We look at 15 crystals of two elements. Their mean nearest-neighbour distance and density were calculated with MEAM. The code was LAMMPS. Mean atomic mass comes from the formula alone. No calculation is needed.

```
crystal    structure  mean atomic mass (u)  mean nearest-neighbour distance (Å)  density (g/cm³)
LiMg2          P-62m                 18.52                               3.1157              1.4
SiC      zinc blende                 20.05                               1.8877              3.2
CaMg2       P6_3/mmc                 29.56                               3.2148              1.8
Al3Co          P-6m2                 34.97                               2.5652              3.9
AlFe3     Cu3Au type                 48.63                               2.5900              6.6
Ti5Co11         P4mm                 55.47                               2.5072              7.7
MnCo3           P2/m                 57.93                               2.4283              8.6
Ni2Cu5          C2/m                 62.16                               2.5233              8.9
Ni6Pd            R-3                 65.51                               2.4995              9.4
Cu4Pd         P4_2/m                 72.12                               2.5398             10.0
CoPd            C2/m                 82.68                               2.5832             10.6
Cu5Pt           Cmmm                 85.47                               2.5669             11.4
CuPd3     Cu3Au type                 95.70                               2.6921             11.5
Cu2Pt           Immm                107.39                               2.6112             13.7
PtMo         WC type                145.52                               2.7502             16.1
```

The highest density in the table belongs to PtMo. The lowest belongs to LiMg2. Compare mean atomic mass and density. In most cases, the crystal with the higher mean atomic mass also has the higher density. Compare CaMg2 with SiC. CaMg2 has the higher mean atomic mass: 29.56 u against 20.05 u. Its density is lower, though: 1.8 g/cm³ against 3.2 g/cm³. Compare CaMg2 and SiC. The atoms of CaMg2 are heavier, but each takes up 27.202 Å³, while in SiC each takes up 10.357 Å³. Density equals mean atomic mass over volume per atom. So the larger volume makes CaMg2 the less dense crystal. 3 crystals here contain platinum. Their mean density is 13.7 g/cm³. For the others, it is 7.0 g/cm³.